# Table of lattice parameter a and density of states near the Fermi level for crystals of space group P-31m

The table lists the lattice parameter a and density of states near the Fermi level of 10 crystals of space group P-31m, which we calculate with HSE06 in the unnamed code.

| crystal | a (Å) | DOS within 0.2 eV of the Fermi level (states/eV per atom) |
|---|---|---|
| V6CN2 | 4.890 | 0.339 |
| Ta2C | 5.394 | 0.257 |
| Nb2C | 5.401 | 0.324 |
| Pd2Ir7 | 4.706 | 0.830 |
| Mo2C | 5.181 | 0.490 |
| W2C | 5.201 | 0.435 |
| Nb6CN2 | 5.308 | 0.273 |
| Cr2N | 4.723 | 0.551 |
| Fe7Ni2 | 4.619 | 0.330 |
| Ta2N | 5.280 | 0.259 |

The density of states near the Fermi level tends to fall as the lattice parameter a rises: where the lattice parameter a is larger, the density of states near the Fermi level is mostly lower. Mo2C and Fe7Ni2 go against this tendency. The lattice parameter a of Mo2C is larger (5.181 Å against 4.619 Å), yet its density of states near the Fermi level is higher (0.490 states/eV per atom against 0.330 states/eV per atom). Pd2Ir7 and Cr2N have nearly the same lattice parameter a (4.706 Å and 4.723 Å), but clearly different values of density of states near the Fermi level: 0.830 states/eV per atom and 0.551 states/eV per atom.